We now look at 17 crystals that contain tin. Their Young's modulus and elastic constant C11, as given below, come from LDA calculations carried out in CP2K.

```
crystal      structure  Young's modulus (GPa)  C11 (GPa)
Ge2Sn             P3m1                   98.4     117.53
GeSnTeSe           R3m                   75.3     102.63
CdSnAs2          I-42d                   70.4      82.93
Ge2SnS3           P3m1                   79.5     118.29
GeSnSe2         P4/mmm                  104.5     117.90
Si7Sn3             R3m                  123.5     147.92
Si4GeSn          I-4m2                  135.6     163.64
SnC        zinc blende                  254.2     237.17
Ca2Sn     antifluorite                   55.8      71.35
SnSe2           P6_3mc                   55.6     113.74
CdSnSb2          I-42d                   54.8      65.35
SnC             P6_3mc                  257.1     301.09
Si3Sn             P3m1                  120.2     146.38
GeSnTeSe        P4/mmm                   93.5     109.50
SnO          rock salt                   75.7     172.80
SiSn7            P-43m                   76.2      79.28
RbSnAs          P6_3mc                   47.3      59.19
```

The highest elastic constant C11 in the table belongs to SnC (P6_3mc) (301.09 GPa). The lowest elastic constant C11 belongs to RbSnAs (59.19 GPa). Crystals with a higher elastic constant C11 mostly have a higher Young's modulus as well, although this is a tendency rather than a strict rule. An exception appears with SnO and GeSnSe2. The Young's modulus of SnO is lower (75.7 GPa, against 104.5 GPa for GeSnSe2), even though SnO has the higher elastic constant C11 (172.80 GPa, against 117.90 GPa). Likewise, SnSe2 and SiSn7 do not follow the tendency. With 113.74 GPa, the elastic constant C11 of SnSe2 is higher than the 79.28 GPa of SiSn7, but its Young's modulus of 55.6 GPa is lower than the 76.2 GPa found for SiSn7.